# Calculated Debye temperature and formation energy for crystals that contain sulfur

SevenNet calculations at the SevenNet-l3i5 level provide the Debye temperature and formation energy listed here for 12 crystals that contain sulfur. No calculation is involved in the mean atomic mass, which is taken from the formula.

| crystal | mean atomic mass (u) | elastic Debye temperature (K) | formation energy (eV/atom) |
|---|---|---|---|
| Si2TeS3 (C2) | 46.7 | 246.9 | -0.468 |
| Ta3S4 (P6_3/m) | 95.9 | 301.2 | -1.052 |
| AlGa2InS6 (Cm) | 47.4 | 251.5 | -0.679 |
| Mg2Sn2SeS3 (Cm) | 57.6 | 246.8 | -0.830 |
| Mg5TeS4 (I4/m) | 37.7 | 419.7 | -1.240 |
| SnS2O6 (Pa-3) | 31.0 | 351.8 | -1.232 |
| Zn2Hg3Se2S3 (R3m) | 98.7 | 180.1 | -0.376 |
| La2HSeSF (P3m1) | 68.1 | 314.1 | -2.310 |
| Y4Sb2S3 (P-6m2) | 77.3 | 208.2 | -1.474 |
| BaSO3 (Pnma) | 43.5 | 266.6 | -2.187 |
| Cd2TeS (P4/mmm) | 96.1 | 227.0 | -0.334 |
| Cd6TeSe2S3 (Cm) | 88.0 | 181.0 | -0.593 |

- Of all entries, Mg5TeS4 has the highest Debye temperature, at 419.7 K, and Zn2Hg3Se2S3 the lowest, at 180.1 K.
- As a rule, a higher mean atomic mass goes with a lower Debye temperature in this table, though not in every case.
- Ta3S4 and Mg2Sn2SeS3 go against this tendency. The mean atomic mass of Ta3S4 is higher (95.9 u against 57.6 u), but its Debye temperature is higher (301.2 K against 246.8 K).